Point defects in crystals that contain germanium: distance to the site's neighbours and change in volume per atom

We calculate the distance to the site's neighbours and change in volume per atom of 13 point defects in crystals that contain germanium with GFN1-xTB, using tblite, and collect the results below.

| crystal | crystal structure | defect | mean distance to neighbours (Å) | change in volume (%) |
|---|---|---|---|---|
| Si7Ge3 | R3m | P-doped, cell of 30 atoms | 2.407 | -1.5 |
| SiGe6 | C2/m | 25% Ga | 2.554 | 0.9 |
| Ge3C2 | Cm | 25% B | 1.880 | 2.2 |
| Si2Ge5Sn3 | R3m | 6.67% As | 2.609 | 0.0 |
| Si5Ge7 | Cm | 6.67% P | 2.447 | -0.8 |
| Si3Ge2C | Imm2 | 16.7% Ga, +1.6% biaxial strain in the (001) plane | 2.357 | 2.9 |
| Si5Ge3 | Cm | Al-doped, cell of 32 atoms | 2.490 | 0.6 |
| SiGe11 | Cm | Sb-doped, cell of 24 atoms | 2.674 | 1.1 |
| Si7Ge6Sn | R3m | Al-doped, cell of 42 atoms | 2.523 | -0.7 |
| Si4Ge7Sn | Cm | 8.33% P | 2.498 | -0.4 |
| Ge | P6_3/mmc | 6.25% Sb, +1.5% biaxial strain in the (0001) plane | 2.669 | 0.3 |
| Co8Si7Ge | R3 | 6.25% Ru | 2.646 | 1.7 |
| Si3Ge2 | C2/m | 8.33% B | 2.148 | -4.7 |

The change in volume per atom gives no useful indication of the distance to the site's neighbours here. Sb-doped SiGe11 has the largest distance to the site's neighbours in the table, at 2.674 Å, and Ge3C2 with 25% B the smallest, at 1.880 Å.